### Fermi velocity, mean nearest-neighbour distance and bulk modulus for a set of crystals with the rock-salt structure

All Fermi velocity, mean nearest-neighbour distance and bulk modulus values in the following table come from optB88-vdW calculations in CP2K. The table covers 13 crystals with the rock-salt structure.

```
crystal	mean Fermi velocity (×10⁵ m/s)	mean nearest-neighbour distance (Å)	bulk modulus (GPa)
TaC	9.441	2.2340	324.9
NbC	7.847	2.2539	297.6
TiN	6.887	2.1254	279.9
ZrN	10.080	2.3066	253.7
TiB	5.709	2.2677	173.1
HfB	6.639	2.4173	172.1
TaSi	6.476	2.5800	158.6
TaAs	6.058	2.6424	150.7
TiSi	3.450	2.5501	114.3
LuS	9.583	2.6803	113.0
YS	9.067	2.7563	100.0
AlP	6.223	2.5444	96.7
PdTe	9.114	2.8344	89.3
```

No crystal in the table has a mean nearest-neighbour distance above that of PdTe (2.8344 Å) or below that of TiN (2.1254 Å). Crystals with a larger mean nearest-neighbour distance mostly have a lower bulk modulus. Not every pair fits. The bulk modulus of TaAs is higher than that of AlP (150.7 GPa against 96.7 GPa), although the mean nearest-neighbour distance of TaAs is larger (2.6424 Å against 2.5444 Å). A similar mean nearest-neighbour distance does not guarantee a similar bulk modulus. For NbC I get 2.2539 Å and 297.6 GPa, for TiB 2.2677 Å and 173.1 GPa.